# Table of outward shift of the neighbours, defect formation energy and maximum shift of a host atom for point defects in crystals that contain indium

The table below gives the outward shift of the neighbours, defect formation energy and maximum shift of a host atom of 9 point defects in crystals that contain indium, which I calculated with MACE-MPA-0 in MACE.

| crystal | crystal structure | defect | mean outward shift of neighbours (Å) | defect formation energy (eV) | max. shift of a host atom (Å) |
|---|---|---|---|---|---|
| GaIn3Sb4 | R3m | In-on-Sb antisite (site 4 of 4), cell of 32 atoms | −0.026 | 0.870 | 0.05 |
| GaInN2 | P3m1 | In-on-Ga antisite (site 1 of 4), cell of 48 atoms | 0.163 | 0.902 | 0.16 |
| ScInPt | P-62m | In-on-Sc antisite, cell of 27 atoms | 0.024 | 1.611 | 0.07 |
| InCuSe2 | I-42d | In vacancy, cell of 31 atoms | −0.184 | 2.026 | 0.19 |
| ScInN2 | P2/m | In vacancy (site 2 of 2), cell of 23 atoms | 0.108 | 2.370 | 0.11 |
| GaInCu2S4 | I-4 | In vacancy, cell of 31 atoms | −0.108 | 2.423 | 0.13 |
| Ga3InN4 | Pm | N vacancy (site 3 of 4), cell of 31 atoms | −0.086 | 2.659 | 0.39 |
| Al2GaInO6 | Cm | In-on-Al antisite (6-fold site), cell of 30 atoms | 0.188 | 3.320 | 0.25 |
| ScAlIn2O6 | R3 | In-on-Al antisite, cell of 40 atoms | 0.173 | 3.936 | 0.21 |

The defect formation energy ranges from 0.870 eV for the In-on-Sb antisite in GaIn3Sb4 to 3.936 eV for the In-on-Al antisite in ScAlIn2O6. On the whole, the defect formation energy rises with the maximum shift of a host atom, though not for every pair. The tendency does not hold for the In-on-Ga antisite in GaInN2 and the In vacancy in ScInN2. Although the In-on-Ga antisite in GaInN2 has the larger maximum shift of a host atom, 0.16 Å compared with 0.11 Å, its defect formation energy of 0.902 eV is lower than the 2.370 eV of the In vacancy in ScInN2. I treat the defects as neutral and give their energies for atoms exchanged with the pure elements.